Calculated effective hole mass, volume per atom and effective electron mass for crystals that contain gallium

Below are effective hole mass, volume per atom and effective electron mass of 8 crystals that contain gallium. All values come from PBEsol calculations in VASP 6.6.1.

| crystal | structure | hole mass (mₑ) | volume per atom (Å³) | electron mass (mₑ) |
|---|---|---|---|---|
| BaGaBH2O3 | P6_3/m | 1.8 | 11.887 | 0.641 |
| ScGa4InN6 | P3m1 | 0.6 | 12.511 | 0.182 |
| Zn6AlGa2BN8 | P1 | 1.1 | 13.270 | 0.245 |
| ScGaIn4N6 | P3 | 0.5 | 14.522 | 0.150 |
| Ga3B3As5N | P31m | 0.3 | 15.902 | 0.355 |
| Ga4As3P | P3m1 | 0.1 | 22.018 | 0.088 |
| AlGa2InAs2P2 | Pm | 0.1 | 22.722 | 0.080 |
| Al2GaIn2Sb5 | C2 | 0.1 | 31.122 | 0.029 |

Where the volume per atom is larger, the effective hole mass is mostly smaller. Against this tendency, Zn6AlGa2BN8 has a larger volume per atom than ScGa4InN6 (13.270 Å³ against 12.511 Å³) and still a larger effective hole mass (1.1 mₑ against 0.6 mₑ). The 4 crystals that contain nitrogen have a mean volume per atom of 14.051 Å³, the others one of 21.937 Å³.